Computed Young's modulus, elastic constant C44 and Poisson's ratio for crystals that contain aluminium

For 19 crystals that contain aluminium, the Young's modulus, elastic constant C44 and Poisson's ratio given here were obtained from PET-MAD-S 1.6 calculations carried out with UPET 0.3.1.

<table>
<tr><th>crystal</th><th>Young's modulus (GPa)</th><th>C44 (GPa)</th><th>Poisson's ratio</th></tr>
<tr><td>NaAlSeS (R3m)</td><td>28.7</td><td>4.91</td><td>0.3459</td></tr>
<tr><td>Al5Cu (P-3m1)</td><td>71.3</td><td>15.52</td><td>0.3696</td></tr>
<tr><td>Th2Al (I4/mcm)</td><td>64.1</td><td>27.73</td><td>0.3103</td></tr>
<tr><td>AlGa2Sb2P (P3m1)</td><td>81.4</td><td>29.62</td><td>0.2565</td></tr>
<tr><td>Al4Bi2SbP (I-42m)</td><td>76.5</td><td>40.22</td><td>0.2618</td></tr>
<tr><td>LaAl3Pd (I4mm)</td><td>94.5</td><td>44.46</td><td>0.2946</td></tr>
<tr><td>Ti3Nb2Al3 (P6_3/mcm)</td><td>144.2</td><td>45.30</td><td>0.2936</td></tr>
<tr><td>AlCuAg2 (I-4m2)</td><td>63.1</td><td>48.45</td><td>0.3991</td></tr>
<tr><td>AlGa4As5 (I-4m2)</td><td>99.9</td><td>51.74</td><td>0.2408</td></tr>
<tr><td>Al4SbP3 (P-43m)</td><td>102.0</td><td>53.01</td><td>0.2517</td></tr>
<tr><td>TaAlCN (P3m1)</td><td>234.9</td><td>68.71</td><td>0.3070</td></tr>
<tr><td>ZrAl2 (cubic Laves)</td><td>229.2</td><td>92.84</td><td>0.1555</td></tr>
<tr><td>AlRu2W (Heusler)</td><td>221.9</td><td>97.49</td><td>0.3350</td></tr>
<tr><td>TiAl2Cu (P4/mmm)</td><td>173.3</td><td>113.12</td><td>0.2558</td></tr>
<tr><td>YScAl2N4 (R3m)</td><td>338.6</td><td>144.47</td><td>0.2197</td></tr>
<tr><td>Ti3Ta3Al2C4 (P-3m1)</td><td>296.9</td><td>145.97</td><td>0.1923</td></tr>
<tr><td>Sr2VAlO6 (Fm-3m)</td><td>309.5</td><td>149.07</td><td>0.2201</td></tr>
<tr><td>Sc2AlN3 (I4/mmm)</td><td>407.5</td><td>197.69</td><td>0.1625</td></tr>
<tr><td>ScAl2GaN4 (P4mm)</td><td>413.2</td><td>210.38</td><td>0.2024</td></tr>
</table>

There is a general tendency for the Poisson's ratio to be lower in crystals whose Young's modulus is higher. The tendency does not hold for every pair. TaAlCN has the higher Young's modulus (234.9 GPa against 99.9 GPa for AlGa4As5), yet its Poisson's ratio of 0.3070 is higher than that of AlGa4As5, at 0.2408.